Computed maximum zone-centre phonon frequency without LO shift and formation energy for crystals of space group R-3m that contain bismuth

We tabulate the maximum zone-centre phonon frequency without LO shift and formation energy for 9 crystals of space group R-3m that contain bismuth. Every entry was calculated. The method is MACE-MPA-0, and the program is MACE.

```
crystal,"max. phonon at Γ, no LO shift (cm⁻¹)",formation energy (eV/atom)
KBiO2,360.4,-1.4659
KBiS2,237.0,-0.8108
Lu2BiAs,170.2,-1.0884
CsLi6BiO6,551.2,-1.7750
Lu2BiSb,134.7,-0.8797
RbBiSe2,169.9,-0.8014
NaAu4Bi2,152.2,-0.0716
AgSnBi,139.8,0.0437
AgAuPdBi,108.8,-0.0695
```

Of all crystals here, AgSnBi has the highest formation energy. Its value is 0.0437 eV/atom. The lowest formation energy is that of CsLi6BiO6, at -1.7750 eV/atom. Crystals with a higher maximum zone-centre phonon frequency without LO shift mostly have a lower formation energy. This is a tendency, not a strict rule. An exception: RbBiSe2 has a maximum zone-centre phonon frequency without LO shift of 169.9 cm⁻¹, above the 134.7 cm⁻¹ of Lu2BiSb. Its formation energy, -0.8014 eV/atom, is higher than the -0.8797 eV/atom of Lu2BiSb.